This page collects calculated values of maximum shift of a host atom and outward shift of the neighbours for 17 chromium vacancies. All calculations were carried out in VASP 6.6.1 with PBEsol.

```
crystal  crystal structure                                      defect  max. shift of a host atom (Å)  mean outward shift of neighbours (Å)
Cr2AlC            P6_3/mmc                Cr vacancy, cell of 31 atoms                           0.08                                −0.075
Cr2Se3                 R-3  Cr vacancy (site 3 of 3), cell of 29 atoms                           0.20                                −0.066
CrSi2               P6_222                Cr vacancy, cell of 26 atoms                           0.08                                −0.032
Cr3MoB4               Amm2  Cr vacancy (site 2 of 2), cell of 23 atoms                           0.05                                −0.031
Cr2S3                  R-3  Cr vacancy (site 2 of 3), cell of 29 atoms                           0.09                                −0.006
CrMoN2            P6_3/mmc                Cr vacancy, cell of 31 atoms                           0.08                                 0.042
CrAuS2                R-3m                Cr vacancy, cell of 31 atoms                           0.24                                 0.048
CrN                 I4/mmm                Cr vacancy, cell of 31 atoms                           0.10                                 0.052
CrMoC2               P-3m1                Cr vacancy, cell of 35 atoms                           0.08                                 0.069
Cr2O3                 R-3c                Cr vacancy, cell of 39 atoms                           0.13                                 0.099
CrGaO3                 R3c                Cr vacancy, cell of 39 atoms                           0.23                                 0.135
CrGeTe3                  –         Cr vacancy, sheet, cell of 29 atoms                           0.15                                 0.145
Cr3WO8                Cmmm  Cr vacancy (site 1 of 2), cell of 23 atoms                           0.27                                 0.165
CrO2              P4_2/mnm                Cr vacancy, cell of 23 atoms                           0.23                                 0.174
CrBO3                 R-3c                Cr vacancy, cell of 39 atoms                           0.21                                 0.182
MnCr2O4             I4_1md                Cr vacancy, cell of 27 atoms                           0.26                                 0.197
NaCrO2                R-3m                Cr vacancy, cell of 27 atoms                           0.25                                 0.223
```

Among the crystals listed, the Cr vacancy in Cr3WO8 has the largest maximum shift of a host atom, at 0.27 Å, while the Cr vacancy in Cr3MoB4 has the smallest, at 0.05 Å. Taken as a whole, the entries with a larger maximum shift of a host atom also show a larger outward shift of the neighbours in most cases. One departure concerns the Cr vacancy in Cr2Se3 and the Cr vacancy in CrMoC2. The maximum shift of a host atom is 0.20 Å for the Cr vacancy in Cr2Se3 and 0.08 Å for the Cr vacancy in CrMoC2, while the outward shift of the neighbours is −0.066 Å and 0.069 Å respectively, so the outward shift of the neighbours of the Cr vacancy in Cr2Se3 is smaller despite the larger maximum shift of a host atom.